The following table reports calculated minimum direct gap and ionisation energy for 12 films with (100) faces, obtained with PBE in CP2K. All calculations were performed on structures that had previously been relaxed with PBEsol.

```
crystal           crystal structure    film  minimum direct gap (eV)  ionisation energy (eV)
Sn4PbSe5(100)                I4/mmm   4.2 Å                     1.38                     4.7
Si2GeC(100)                  Pmn2_1   6.5 Å                     0.69                     5.1
Sc2GeTe2Se2(100)               Imm2  11.2 Å                     0.78                     4.6
Ga5SbAs2P2(100)                Imm2   4.0 Å                     0.85                     4.7
CdPbSe2(100)                 Pmn2_1   4.0 Å                     1.03                     5.1
SiGeN2O(100)                   P2_1   9.6 Å                     3.07                     6.9
Ag3PS4(100)                  Pmn2_1   7.5 Å                     2.16                     5.7
YSc2InN4(100)                 I-4m2   6.9 Å                     0.89                     3.7
SrCaTi2O6(100)                I-42m   5.4 Å                     3.29                     5.7
BaTa2O6(100)                   Pbam  12.2 Å                     3.47                     5.9
GaIn2As3(100)                  Imm2   6.3 Å                     0.82                     4.9
HfTiO4(100)                    P2_1   4.9 Å                     2.81                     7.4
```

Values of the ionisation energy span the interval between 3.7 eV, found for YSc2InN4(100), and 7.4 eV, found for HfTiO4(100). For the majority of entries, a crystal whose ionisation energy is higher than that of another also has a larger minimum direct gap. This trend is not without exceptions. Si2GeC(100) has a higher ionisation energy than YSc2InN4(100) (5.1 eV against 3.7 eV), yet its minimum direct gap is smaller (0.69 eV against 0.89 eV). For the 4 crystals that contain oxygen, we obtain a mean ionisation energy of 6.5 eV, while the rest average 4.8 eV.